Calculations with optB88-vdW, performed in CP2K, provide the densities of the 15 crystals that contain nitrogen gathered in the following table. Note that the mean atomic mass is determined by the composition, not by the calculations.

| crystal | structure | density (g/cm³) | mean atomic mass (u) |
|---|---|---|---|
| Li2CN2 | I4/mmm | 1.51 | 11 |
| InB3N4 | Imm2 | 3.61 | 25 |
| Ba2C2S2IN2Cl | Pm | 3.63 | 55 |
| Sc3AlN4 | P2/m | 4.20 | 27 |
| Ga5As2PN2 | Cm | 5.17 | 56 |
| AlGa4N5 | R3m | 5.37 | 38 |
| AlGa4N5 | I-4m2 | 5.37 | 38 |
| ZnGeN2 | R3m | 5.70 | 42 |
| HfSiGeN4 | Cm | 7.17 | 48 |
| TiNbMoN3 | Amm2 | 7.49 | 46 |
| InN | rock salt | 8.06 | 64 |
| AuBiNF | P3m1 | 9.41 | 110 |
| TaNb2N3 | R32 | 10.27 | 68 |
| TaNbN2 | P-3m1 | 11.41 | 75 |
| ZrW2N3 | P-3m1 | 12.78 | 83 |

The highest density in the table belongs to ZrW2N3 (12.78 g/cm³), and the lowest to Li2CN2 (1.51 g/cm³). On the whole, the mean atomic mass is higher where the density is higher, although the trend is not strict. Among the departures from this tendency is AlGa4N5 (R3m). Its density of 5.37 g/cm³ exceeds the 3.63 g/cm³ of Ba2C2S2IN2Cl, whereas its mean atomic mass (38 u) is lower than the 55 u found for Ba2C2S2IN2Cl. The lower density of Ba2C2S2IN2Cl follows from the space its atoms occupy. Its volume per atom is 25.337 Å³, compared with 11.634 Å³ for AlGa4N5 (R3m), and this outweighs the heavier atoms, because density is mean atomic mass over volume per atom.